The table lists the lattice thermal conductivity at 300 K and minimum optical phonon frequency of 7 crystals that contain cadmium, all calculated with PBEsol in the unnamed plane-wave code.

```
crystal	lattice thermal conductivity at 300 K (W/(m K))	min. optical phonon at Γ (cm⁻¹)
Zn3CdS4 (Pmm2)	14	56.88
Zn3CdSe4 (Pmm2)	8	45.08
Zn3CdTe4 (Pmm2)	8	38.15
Zn5Cd2S7 (R3m)	9	29.22
Cd2HgTe3 (Imm2)	2	26.10
Cd5Te4Se (R3m)	4	20.92
Cd6Te3Se2S (P3m1)	3	18.62
```

At the top of the range in lattice thermal conductivity at 300 K stands Zn3CdS4 with 14 W/(m K). At the bottom stands Cd2HgTe3 with 2 W/(m K). The table shows a tendency for the minimum optical phonon frequency to increase along with the lattice thermal conductivity at 300 K. One exception involves Zn5Cd2S7 and Zn3CdSe4. Although Zn5Cd2S7 has the higher lattice thermal conductivity at 300 K, with 9 W/(m K) against 8 W/(m K), its minimum optical phonon frequency of 29.22 cm⁻¹ is lower than that of Zn3CdSe4, 45.08 cm⁻¹. Of the crystals in the table, 4 contain zinc. Their mean lattice thermal conductivity at 300 K is 10 W/(m K), against 3 W/(m K) for the remainder.